### Table of volume per atom and density of states near the Fermi level for crystals of three elements

The table below lists the volume per atom and density of states near the Fermi level of 8 crystals of three elements, calculated with rev-vdW-DF2 in CP2K.

\begin{tabular}{lrrr}
\hline
crystal & structure & volume per atom (Å³) & DOS within 0.2 eV of the Fermi level (states/eV per atom) \\
\hline
ZrTaSe2 & P-6m2 & 21.72 & 0.975 \\
PdWGe & P4/nmm & 16.40 & 0.633 \\
HfMoS4 & C2/m & 19.58 & 0.606 \\
TaNbMo3 & Cm & 16.42 & 0.541 \\
SrPd2P2 & I4/mmm & 17.87 & 0.383 \\
Li2CdIr & F-43m & 15.63 & 0.355 \\
Zr4NbN5 & R-3m & 11.88 & 0.334 \\
Si5Ge2Sn & P3m1 & 22.81 & 0.122 \\
\hline
\end{tabular}

Sorting by volume per atom does not bring the density of states near the Fermi level into any recognisable order. The volume per atom ranges from 11.88 Å³ for Zr4NbN5 to 22.81 Å³ for Si5Ge2Sn.